We have now calculated the formation energy and mean nearest-neighbour distance for 13 crystals that contain tantalum, using PET-OMAD-S in UPET, and the results are collected in the table. Unlike the other columns, the mean atomic mass comes straight from the formula rather than from the calculations.

```
crystal	structure	formation energy (eV/atom)	mean nearest-neighbour distance (Å)	mean atomic mass (u)
Ta2Nb2V3N7	C2/m	-1.1670	2.07	57.0
TiTaC2	P2/m	-0.8853	2.16	63.2
TaV4Mo	F-43m	-0.0614	2.61	80.1
TiTa2WSi4Ge4	C222	-0.3906	2.57	83.0
Ta2NbMoP4	Pmm2	-0.9668	2.49	84.3
Hf2TiTaSi4	Pmmm	-0.4804	2.60	87.3
Ta4NbC5	C2/m	-0.6810	2.21	87.7
Ta3VSi4	Pmm2	-0.3541	2.58	88.3
TiTaCu2	Pmmm	0.0090	2.67	89.0
Ta2NbP3	Amm2	-1.0451	2.52	91.3
Li2HfTa	Pmm2	0.3780	2.78	93.3
TaNbSb4	P2/m	-0.2607	2.84	126.8
Ta2Pt6Si	P-6	-0.5561	2.61	173.4
```

On the whole, the formation energy follows the mean nearest-neighbour distance upward, although some crystals may not fit the trend. Compare Ta2Pt6Si with Ta3VSi4. The mean nearest-neighbour distance is larger for Ta2Pt6Si (2.61 Å against 2.58 Å), but the formation energy of Ta2Pt6Si is lower (-0.5561 eV/atom against -0.3541 eV/atom). The same happens with Ta2NbP3 and TiTaC2. At 2.52 Å, Ta2NbP3 has the larger mean nearest-neighbour distance (2.16 Å for TiTaC2), and still its formation energy of -1.0451 eV/atom is lower than the -0.8853 eV/atom found for TiTaC2.